**Crystals of space group Pm-3m: density and mean nearest-neighbour distance**

The 15 crystals of space group Pm-3m in the table come with their density and mean nearest-neighbour distance. These are PBE results from VASP. Mean atomic masses were not calculated. They were taken from the formulas.

| crystal | density (g/cm³) | mean atomic mass (u) | mean nearest-neighbour distance (Å) |
|---|---|---|---|
| Li8SO3 | 1.88 | 11.3 | 2.11 |
| NaLi3Cl4 | 2.05 | 23.2 | 2.66 |
| Ca3SiS | 2.08 | 36.1 | 2.84 |
| KNa3F4 | 2.52 | 23.0 | 2.48 |
| Rb3BrO | 3.37 | 70.5 | 3.02 |
| Mg3CdS4 | 3.48 | 39.2 | 2.66 |
| Li12Ag3Hg | 3.73 | 38.0 | 2.79 |
| Ca3PbF8 | 4.43 | 40.0 | 2.43 |
| GaIn3Br3 | 4.94 | 93.4 | 3.02 |
| La3GaBr3 | 5.20 | 103.7 | 3.07 |
| YTi3N4 | 5.49 | 36.1 | 2.22 |
| Ti3NbN4 | 6.11 | 36.6 | 2.15 |
| La3YN4 | 6.57 | 70.2 | 2.61 |
| Lu3ZrTe4 | 8.62 | 140.8 | 3.00 |
| Lu3ZrSe4 | 8.77 | 116.5 | 2.80 |

The mean nearest-neighbour distance ranges from 2.11 Å for Li8SO3 to 3.07 Å for La3GaBr3. A larger mean nearest-neighbour distance mostly goes with a higher mean atomic mass here. Compare Ca3SiS (mean nearest-neighbour distance 2.84 Å, mean atomic mass 36.1 u) with La3YN4 (mean nearest-neighbour distance 2.61 Å, mean atomic mass 70.2 u). Here the crystal with the larger mean nearest-neighbour distance has the lower mean atomic mass. The tendency also fails for NaLi3Cl4 and Ca3PbF8. NaLi3Cl4 has a larger mean nearest-neighbour distance than Ca3PbF8 (2.66 Å vs. 2.43 Å). Its mean atomic mass, however, is lower than that of Ca3PbF8 (23.2 u vs. 40.0 u). Rb3BrO and Lu3ZrTe4 have nearly the same mean nearest-neighbour distance, 3.02 Å and 3.00 Å. Their mean atomic mass differs clearly: 70.5 u against 140.8 u.